Each row of the table belongs to one of 8 crystals of space group F222 and gives lattice parameter c, mean nearest-neighbour distance, density of states near the Fermi level and lattice parameter b, calculated with r2SCAN in GPAW.

| crystal | c (Å) | mean nearest-neighbour distance (Å) | DOS within 0.2 eV of the Fermi level (states/eV per atom) | b (Å) |
|---|---|---|---|---|
| TiMoSi2Ge2 | 8.60 | 2.54 | 0.39 | 8.5012 |
| TaSiGe | 8.78 | 2.57 | 0.25 | 8.6897 |
| TiNbGe4 | 8.81 | 2.63 | 0.32 | 8.6677 |
| TiNbSi2Ge2 | 8.73 | 2.59 | 0.27 | 8.4948 |
| TiTaSi4 | 8.60 | 2.54 | 0.25 | 8.3065 |
| VMoSi2Ge2 | 8.54 | 2.52 | 0.53 | 8.4386 |
| ZrTiSi4 | 8.77 | 2.60 | 0.33 | 8.4914 |
| TiTaSi2Ge2 | 8.68 | 2.57 | 0.27 | 8.5089 |

Of the crystals in the table, TiNbGe4 has the largest lattice parameter c, 8.81 Å, and VMoSi2Ge2 the smallest lattice parameter c, 8.54 Å. A tendency is clear: where the lattice parameter c is larger, the mean nearest-neighbour distance is mostly larger too. TaSiGe runs against this: its lattice parameter c is larger than that of TiNbSi2Ge2 (8.78 Å against 8.73 Å), yet its mean nearest-neighbour distance, 2.57 Å, is smaller than the 2.59 Å of TiNbSi2Ge2.